Effective electron mass and minimum direct gap across a set of crystals that contain oxygen

We calculated the effective electron mass and minimum direct gap of 8 crystals that contain oxygen with PBEsol, running the calculations in Quantum ESPRESSO 7.5. The table gathers the results. Before these calculations, the crystal structures had been relaxed with a different method, PBE. The mean atomic mass is listed for convenience. It is taken from the formula, not from the calculations.

\begin{tabular}{lrrr}
\hline
crystal & electron mass (mₑ) & minimum direct gap (eV) & mean atomic mass (u) \\
\hline
WPb2O5 (Pnma) & 0.774 & 1.730 & 84.8 \\
CdCO3 (R-3c) & 0.559 & 3.455 & 34.5 \\
AlInCu2O4 (P2/m) & 0.550 & 0.979 & 41.6 \\
Y2Si2O7 (C2/m) & 0.505 & 4.745 & 31.5 \\
Li2TaNbO6 (P4/m) & 0.450 & 2.354 & 38.4 \\
Sc2CdO4 (spinel) & 0.346 & 2.647 & 38.0 \\
AlInO3 (R3c) & 0.273 & 2.204 & 38.0 \\
Sr2SnPbO6 (I4/m) & 0.259 & 0.688 & 59.7 \\
\hline
\end{tabular}

For minimum direct gap, the table runs from 0.688 eV for Sr2SnPbO6 up to 4.745 eV for Y2Si2O7. As a rough rule, crystals with a larger minimum direct gap tend to have a lower mean atomic mass. The trend breaks for WPb2O5 and AlInCu2O4: WPb2O5 has a larger minimum direct gap (1.730 eV, against 0.979 eV for AlInCu2O4), but the mean atomic mass of WPb2O5 is higher, at 84.8 u against 41.6 u.